We calculated the band gaps of 20 crystals that contain oxygen with PBE. The calculations were run in ABINIT, and the results are collected in the table below. The structures used here were not relaxed with the same method. They had been relaxed with PBEsol first. The mean atomic mass comes straight from the formula. It is not an output of the calculations.

| crystal | structure | band gap (eV) | mean atomic mass (u) |
|---|---|---|---|
| Sr2HfNbO6 | P4/mmm | 0.000 | 54.26 |
| InCuO | Cmme | 0.000 | 64.79 |
| Li2NbAgO4 | P-6m2 | 0.000 | 34.83 |
| LiWO2 | R-3m | 0.000 | 55.69 |
| Ti3VO6 | Pm | 0.000 | 29.05 |
| HfTi2NbO8 | Cmmm | 0.000 | 41.26 |
| CaCdO2 | P4/mmm | 0.000 | 46.12 |
| MoSO | P4/nmm | 0.000 | 48.00 |
| AgAu3O2 | R-3m | 0.835 | 121.80 |
| SnO2 | P4_2/mnm | 0.975 | 50.24 |
| SrBi2O6 | P-31m | 1.295 | 66.84 |
| TiO2 | rutile | 1.930 | 26.62 |
| TiSnPb2O6 | Pmm2 | 2.192 | 67.70 |
| PbZrO3 | P4mm | 2.222 | 69.28 |
| NbAlO4 | P-4m2 | 2.282 | 30.65 |
| Hf2SnO6 | P-3m1 | 2.619 | 63.52 |
| HfSi2GeO8 | Imm2 | 2.860 | 36.27 |
| SiGeO4 | I4_1md | 3.059 | 27.45 |
| HfO2 | fluorite | 3.918 | 70.16 |
| SiO2 | P4_12_12 | 5.625 | 20.03 |

Look at the mean atomic mass and band gap columns side by side. No clear trend appears in this set. The mean band gap is 3.848 eV for the 3 crystals that contain silicon. It is 1.075 eV for the others in the table.